## Computed surface energy, band gap and mean nearest-neighbour distance of films that contain phosphorus

This memo covers 15 films that contain phosphorus. For each, surface energy, band gap and mean nearest-neighbour distance were calculated with PBEsol, using VASP 6.6.1.

```
crystal         crystal structure    film  surface energy (J/m²)  band gap (eV)  mean nearest-neighbour distance (Å)
TaP(11-20)                WC type   8.2 Å                  2.836           0.00                                 2.48
TiMoP2(010)                  Imm2   9.8 Å                  2.744           0.00                                 2.41
MoP(11-20)                WC type   8.0 Å                  2.740           0.00                                 2.40
ZrMoP(10-10)                P-62m  11.9 Å                  2.481           0.00                                 2.55
Co2P(001)                    Pnma   6.5 Å                  2.322           0.00                                 2.17
TaNbAsP(010)                   Pc   4.8 Å                  1.954           0.00                                 2.51
Rh2P(111)            antifluorite  12.7 Å                  1.855           0.00                                 2.36
TaAsP(100)                   C2/m  11.9 Å                  1.806           0.00                                 2.54
BaMn2P2(101)               I4/mmm   7.2 Å                  1.356           0.00                                 2.42
NbPO5(100)                 P4/nmm   9.7 Å                  1.285           2.28                                 1.61
LuYPCl(11-20)                 R3m   5.9 Å                  1.124           0.00                                 2.66
AlGaInP3(010)                  Cm   7.9 Å                  0.815           1.28                                 2.37
ScInPN(11-20)                 R3m   5.6 Å                  0.801           0.98                                 2.15
GaInP2(11-20)                 R3m  10.0 Å                  0.702           0.94                                 2.39
Ga3SbP2(11-20)               P3m1   4.0 Å                  0.513           1.54                                 2.35
```

Sorting by band gap roughly reverses the order by surface energy. A larger band gap mostly means a lower surface energy. An exception: NbPO5(100) has a larger band gap than GaInP2(11-20) (2.28 eV, 0.94 eV), but a higher surface energy (1.285 J/m², 0.702 J/m²). The surface energy of TaP(11-20) is the highest in the set (2.836 J/m²). The surface energy of Ga3SbP2(11-20) is the lowest (0.513 J/m²). Mean surface energy: 0.677 J/m² for the 3 crystals that contain gallium, 1.942 J/m² for the rest.